### A table of crystals of space group P2/m and their shear modulus, Debye temperature and formation energy

For a first look at crystals of space group P2/m, the table shows the shear modulus, Debye temperature and formation energy of 10 of them, as calculated with MACE-MPA-0+D3(BJ) in MACE. One column is different from the rest: the mean atomic mass follows from the formula and is not a calculated result.

| crystal | shear modulus (GPa) | elastic Debye temperature (K) | mean atomic mass (u) | formation energy (eV/atom) |
|---|---|---|---|---|
| HfSi2GeO8 | 156 | 772.02 | 36.27 | -2.78 |
| Sc2AlInN4 | 137 | 743.64 | 35.97 | -1.29 |
| BaSrP4O12 | 77 | 615.00 | 30.05 | -2.50 |
| SrCaLi8B4O12 | 33 | 549.60 | 16.09 | -2.64 |
| Al2GaInCu4O8 | 56 | 466.26 | 38.79 | -1.75 |
| BaSrAs4O12 | 55 | 465.28 | 39.81 | -2.00 |
| NaSbTeSe | 19 | 209.78 | 87.83 | -0.56 |
| LiCu7O4 | 9 | 187.96 | 42.98 | -0.59 |
| TlCu7O4 | 11 | 177.13 | 59.43 | -0.41 |
| As4Te4SeS | 8 | 133.96 | 92.11 | -0.06 |

The Debye temperature runs from 133.96 K for As4Te4SeS up to 772.02 K for HfSi2GeO8. Crystals with a higher shear modulus mostly have a higher Debye temperature as well. Here is one case that does not fit: the shear modulus is 56 GPa for Al2GaInCu4O8 and 33 GPa for SrCaLi8B4O12, while the Debye temperature is 466.26 K for Al2GaInCu4O8 and 549.60 K for SrCaLi8B4O12, so Al2GaInCu4O8 has the lower Debye temperature of the two. On average, the Debye temperature is 277.12 K for the 3 crystals that contain copper and 498.47 K for the remaining ones.